**Computed Debye temperature, elastic constant C13 and Poisson's ratio for crystals of space group P4mm**

We calculate the Debye temperature, elastic constant C13 and Poisson's ratio of 11 crystals of space group P4mm with SevenNet-l3i5, using SevenNet, and collect the values in the table below.

```
crystal,elastic Debye temperature (K),C13 (GPa),Poisson's ratio
Ti2SnPb3O9,223.58,48,0.363
Al3NiPtIr,224.59,183,0.432
CoNiCu3Pt,297.97,155,0.365
Al3NiPtRu,298.36,154,0.396
AlGaCoPd,301.09,167,0.406
Fe2Pd3Pt3,301.14,183,0.358
Al3CoNiPt,305.40,172,0.401
Al3NiIrRu,363.88,156,0.363
Co3Ni3Cu2,449.00,180,0.331
MoTeO6,630.14,20,0.218
Ti3VCN3,806.64,170,0.282
```

A close match in elastic constant C13 (172 GPa for Al3CoNiPt, 170 GPa for Ti3VCN3) comes with a clear difference in Poisson's ratio (0.401 for Al3CoNiPt, 0.282 for Ti3VCN3). Sorting by elastic constant C13 leaves the Poisson's ratio without a recognizable pattern.